**Crystals that contain niobium and their volume per atom and density of states near the Fermi level**

We calculated the volume per atom and density of states near the Fermi level of 11 crystals that contain niobium with PBE, using CP2K, and the results are listed below.

| crystal | structure | volume per atom (Å³) | DOS within 0.2 eV of the Fermi level (states/eV per atom) |
|---|---|---|---|
| Ta3NbC4 | Pmm2 | 11.50 | 0.825 |
| NbMoSi | P3m1 | 16.74 | 0.667 |
| Nb2V4N3 | C2/m | 11.65 | 0.579 |
| Zr2TiNbSi4 | Pmm2 | 16.83 | 0.573 |
| NbCrSiC | P4/mmm | 12.99 | 0.497 |
| TiNbW2Si4 | Pmm2 | 15.27 | 0.459 |
| MgNbC2 | P4/mmm | 11.44 | 0.456 |
| HfTiNb2N4 | P2/m | 10.70 | 0.413 |
| TaNb3C4 | C2/m | 11.19 | 0.358 |
| HfTiNbN3 | Imm2 | 10.72 | 0.347 |
| Ta3NbC4 | C2/m | 11.10 | 0.330 |

On the whole, a higher density of states near the Fermi level goes with a larger volume per atom in this table. Expect some exceptions. An example that breaks the pattern: Ta3NbC4 (Pmm2) (density of states near the Fermi level 0.825 states/eV per atom, volume per atom 11.50 Å³) and Zr2TiNbSi4 (density of states near the Fermi level 0.573 states/eV per atom, volume per atom 16.83 Å³). Although the density of states near the Fermi level of Ta3NbC4 (Pmm2) is higher, its volume per atom is smaller. Calculations of this kind do not tell us whether all of these crystals can actually be made. Some of them exist only on paper.